**Computed maximum gap near the Fermi level and maximum atomic spin moment for a set of point defects in crystals that contain zinc**

Listed below are 10 point defects in crystals that contain zinc with their maximum gap near the Fermi level and maximum atomic spin moment, calculated in SIESTA 5.4.2 at the AM05 level. Structural relaxation was done in advance, with PBE.

| crystal | crystal structure | defect | max. gap near the Fermi level (eV) | max. spin moment of an atom (μB) |
|---|---|---|---|---|
| ZnSiO3 | C2/m | Si vacancy, cell of 29 atoms | 2.6 | 0.54 |
| MgZnCdO3 | P3m1 | Zn vacancy, cell of 23 atoms | 0.9 | 0.42 |
| Zn2SiO4 | I-42d | Zn vacancy, cell of 27 atoms | 2.9 | 0.24 |
| ZnAl6SiN8 | Pm | Al vacancy (site 1 of 4), cell of 31 atoms | 3.0 | 0.77 |
| Zn3BeO4 | Cm | 8.33% Cu | 0.8 | 0.53 |
| MnZnS2 | Cm | Zn-on-Mn antisite, cell of 32 atoms | 1.2 | 4.37 |
| MgZnCl4 | – | 25% Cu, sheet | 3.9 | 0.46 |
| MgZn4O5 | R-3m | Zn vacancy (site 1 of 2), cell of 39 atoms | 1.4 | 0.21 |
| MgZn3O4 | Amm2 | Cu-doped, cell of 32 atoms | 0.7 | 0.54 |
| ZnO | rock salt | Zn vacancy, cell of 31 atoms | 0.9 | 0.14 |

No consistent trend connects the maximum atomic spin moment with the maximum gap near the Fermi level here.